Densities of states near the Fermi level of crystals of space group R-3m

This table collects calculated densities of states near the Fermi level for 12 crystals of space group R-3m, obtained with r2SCAN in VASP 6.6.1. The geometries used here come from an earlier relaxation with PBEsol. Unlike the other columns, the mean atomic mass is not calculated but taken from the formula.

| crystal | mean atomic mass (u) | DOS within 0.2 eV of the Fermi level (states/eV per atom) |
|---|---|---|
| GeSb2Te4 | 118.1 | 0.31 |
| Lu4Ag2AuIr | 163.1 | 0.53 |
| Zr4C3N | 51.9 | 0.15 |
| TiNbO4 | 34.1 | 0.60 |
| HfNbO4 | 55.9 | 0.97 |
| Sc2TeSe | 74.1 | 0.53 |
| Hf4WC5 | 95.8 | 0.18 |
| CoNiC4 | 27.6 | 0.51 |
| Y2TeSe | 96.1 | 0.40 |
| ZrNbO4 | 41.4 | 0.92 |
| Rh3Pb2S2 | 112.5 | 0.51 |
| HfNiSi4 | 58.3 | 0.30 |

The table shows no clear relation between the mean atomic mass and the density of states near the Fermi level.